**Table of band gap, effective electron mass and effective hole mass for crystals that contain selenium**

This page collects the band gap, effective electron mass and effective hole mass of 6 crystals that contain selenium, as calculated with LDA (VWN) in FLEUR. Before these calculations, all structures had been relaxed using PBE+D3(BJ). The mean atomic mass depends only on the formula, so it is not an outcome of the calculations.

```json
[
  {"crystal": "Bi2TeSe2", "structure": "R-3m", "mean atomic mass (u)": 140.70, "band gap (eV)": 0.4, "electron mass (mₑ)": 0.11, "hole mass (mₑ)": 0.1},
  {"crystal": "MoTeSe", "structure": "P6_3mc", "mean atomic mass (u)": 100.84, "band gap (eV)": 0.5, "electron mass (mₑ)": 0.49, "hole mass (mₑ)": 1.1},
  {"crystal": "Hf3Se2S4", "structure": "P3m1", "mean atomic mass (u)": 91.29, "band gap (eV)": 0.3, "electron mass (mₑ)": 0.50, "hole mass (mₑ)": 0.3},
  {"crystal": "MoSe2", "structure": "P6_3/mmc", "mean atomic mass (u)": 84.63, "band gap (eV)": 0.7, "electron mass (mₑ)": 0.51, "hole mass (mₑ)": 0.9},
  {"crystal": "Mo2TeSe3", "structure": "P3m1", "mean atomic mass (u)": 92.74, "band gap (eV)": 0.5, "electron mass (mₑ)": 0.51, "hole mass (mₑ)": 1.2},
  {"crystal": "MoSe2", "structure": "R3m", "mean atomic mass (u)": 84.63, "band gap (eV)": 0.7, "electron mass (mₑ)": 0.54, "hole mass (mₑ)": 0.9}
]
```

Broadly speaking, crystals whose effective electron mass is larger mostly have a larger band gap too. One exception is Hf3Se2S4 against Bi2TeSe2: Hf3Se2S4 has the larger effective electron mass (0.50 mₑ against 0.11 mₑ), yet its band gap is smaller, at 0.3 eV compared with 0.4 eV. LDA (VWN) tends to give band gaps that are smaller than those measured.